# Transverse speed of sound and longitudinal speed of sound of crystals that contain platinum

The table lists the transverse speed of sound and longitudinal speed of sound of 9 crystals that contain platinum. We calculate all values with SevenNet-0 in SevenNet 0.13.0.

```
crystal            transverse speed of sound (km/s)  longitudinal speed of sound (km/s)
AlGaPt10P2 (Pmmm)                               1.4                                4.03
PtAs2 (Pa-3)                                    1.6                                4.05
FeNiAuPt (Pmmm)                                 1.8                                4.08
Ni2PdPtGe4 (Pm)                                 1.7                                4.19
CoPdPt6Si8 (Pm)                                 1.7                                4.33
NiCu3PtIr (P3m1)                                2.0                                4.34
SrCaPt3O8 (R3m)                                 2.3                                4.80
NbPt2Mo5 (P-4m2)                                2.0                                5.04
Ni2PtRh2Ru (C2/m)                               2.2                                5.16
```

As a rule, the table shows a higher transverse speed of sound for crystals whose longitudinal speed of sound is higher. The trend breaks for CoPdPt6Si8 and FeNiAuPt. Although the longitudinal speed of sound of CoPdPt6Si8 is higher (4.33 km/s, compared with 4.08 km/s for FeNiAuPt), the transverse speed of sound of CoPdPt6Si8 is lower (1.7 km/s, compared with 1.8 km/s). Ni2PtRh2Ru has the highest longitudinal speed of sound in the table (5.16 km/s), and AlGaPt10P2 has the lowest longitudinal speed of sound (4.03 km/s).